## Table of crystals of three elements with their effective hole mass, density, mean nearest-neighbour distance and band gap

Below you'll find effective hole mass, density, mean nearest-neighbour distance and band gap for 8 crystals of three elements. These are calculated values (rev-vdW-DF2, run in VASP).

| crystal | hole mass (mₑ) | density (g/cm³) | mean nearest-neighbour distance (Å) | band gap (eV) |
|---|---|---|---|---|
| Si3SnO6 (R-3) | 0.509 | 3.8 | 1.85 | 1.1 |
| GaInS2 (Cm) | 0.398 | 4.7 | 2.42 | 1.3 |
| Ge4Te3Se (Pmc2_1) | 0.112 | 5.9 | 2.74 | 0.5 |
| GaB3N4 (C2/m) | 0.810 | 3.3 | 1.51 | 1.5 |
| Zn2SnTe3 (P3m1) | 0.355 | 5.2 | 2.72 | 0.4 |
| Ge4SeS3 (Pm) | 0.471 | 4.5 | 2.47 | 1.0 |
| Sn8TeO7 (Cm) | 0.867 | 5.3 | 2.19 | 1.0 |
| Be2IBr3 (Cm) | 2.246 | 3.8 | 2.24 | 4.7 |

Crystals with a higher density mostly have a smaller band gap, though not in every case. A case that breaks the pattern is GaInS2. Its density is higher than that of Si3SnO6 (4.7 g/cm³ vs. 3.8 g/cm³), and still its band gap is larger, 1.3 eV against 1.1 eV for Si3SnO6. The mean band gap is 0.6 eV among the 3 crystals that contain tellurium and 1.9 eV among the remaining ones.